Using PBE+U within VASP, we calculated the band gap on the k-point mesh and volume per atom of 11 crystals of four elements. The results are collected in the table. Zero stands for any gap under 0.1 eV.

```
crystal,structure,gap on the k-point mesh (eV),volume per atom (Å³)
NdEu2Mn6Si6,I4/mmm,0.0,16.9
Li2V6TlO12,P-3,0.0,10.7
Ba3V3C2O12,P-62m,0.0,13.6
CaCrAg2F7,Ima2,1.9,15.9
Ta2CdCoO7,Ima2,2.1,12.9
BaMn2Sb2O7,C2,0.9,17.3
Rb2NaCo2F7,Fmmm,3.4,15.6
MnCoAgF6,P321,0.1,13.2
Gd3GaNi2Pd6,P6_3/mmc,0.0,17.9
SrFeBO4,Ccc2,3.3,15.6
TiCrAg2O4,Imma,0.0,12.7
```

The largest volume per atom in the table, 17.9 Å³, belongs to Gd3GaNi2Pd6, and the smallest, 10.7 Å³, to Li2V6TlO12. No consistent trend connects the volume per atom with the band gap on the k-point mesh in the present data. A similar volume per atom does not imply a similar band gap on the k-point mesh, as the case of Ta2CdCoO7 (12.9 Å³, 2.1 eV) and TiCrAg2O4 (12.7 Å³, 0.0 eV) shows. Crystals that contain oxygen, 6 in number, show a mean volume per atom of 13.8 Å³, whereas the others show a mean of 15.9 Å³.